This memo covers 8 point defects in crystals that contain hafnium. Their defect formation energy and gap between filled and empty levels were calculated with Quantum ESPRESSO 7.5 using PBEsol, and the results are tabulated below.

```
crystal,crystal structure,defect,defect formation energy (eV),gap between filled and empty levels (eV)
ZrHf3O8,P2/m,"Li interstitial, cell of 25 atoms",0.124,0.00
Sr2HfSnO6,I4/m,"Sr vacancy, cell of 29 atoms",9.262,0.00
HfSi4GeN8,I-4,"Si vacancy, cell of 27 atoms",10.288,0.00
LaYHf2O7,Imma,"Hf-on-La antisite, cell of 44 atoms",2.591,0.00
ZrHfSe4,–,"Hf-on-Zr antisite, sheet, cell of 24 atoms",-0.024,0.42
HfSnS4,Imma,"Sn-on-Hf antisite, cell of 24 atoms",3.426,0.43
HfWO5,Pmc2_1,"Xe interstitial, cell of 29 atoms",0.723,2.29
HfTiSi2O8,P3,"O vacancy (site 3 of 4), cell of 35 atoms",5.829,3.04
```

The defect formation energy shows no clear dependence on the gap between filled and empty levels in these results.

Defect energies are given for neutral defects, with atoms exchanged with the pure elements.